Using GPAW at the PBE0@PBE level, the minimum direct gap and ionisation energy were computed for 10 sheets that contain oxygen, and the table below reports them. Before these calculations, the crystal structures had been relaxed with a different method, rev-vdW-DF2.

\begin{tabular}{lrrr}
\hline
crystal & form & minimum direct gap (eV) & ionisation energy (eV) \\
\hline
SnPbO2 & 4 layers & 3.1 & 5.489 \\
WO2 & turned 180°, O over a hollow & 3.1 & 6.921 \\
MgPbO2 & 2 layers & 3.3 & 5.200 \\
LiSbO2 & 3 layers & 3.5 & 5.902 \\
GeSnO2 & single layer & 3.7 & 6.579 \\
PbO & 3 layers & 3.7 & 5.241 \\
MoO3 & single layer & 4.8 & 9.957 \\
PbHClO & single layer & 5.1 & 7.019 \\
PbSeO3 & 2 layers & 5.2 & 7.125 \\
CdMoTeO6 & 2 layers & 5.4 & 9.326 \\
\hline
\end{tabular}

The highest ionisation energy in this set belongs to MoO3 (9.957 eV), and the lowest ionisation energy belongs to MgPbO2 (5.200 eV). For most pairs of crystals in the table, the one whose minimum direct gap is larger also has the higher ionisation energy. One exception is PbO compared with WO2. Although the minimum direct gap of PbO is larger, at 3.7 eV against 3.1 eV, its ionisation energy of 5.241 eV is lower than the 6.921 eV of WO2. The 5 crystals that contain lead have a mean ionisation energy of 6.015 eV, while the remaining crystals average 7.737 eV.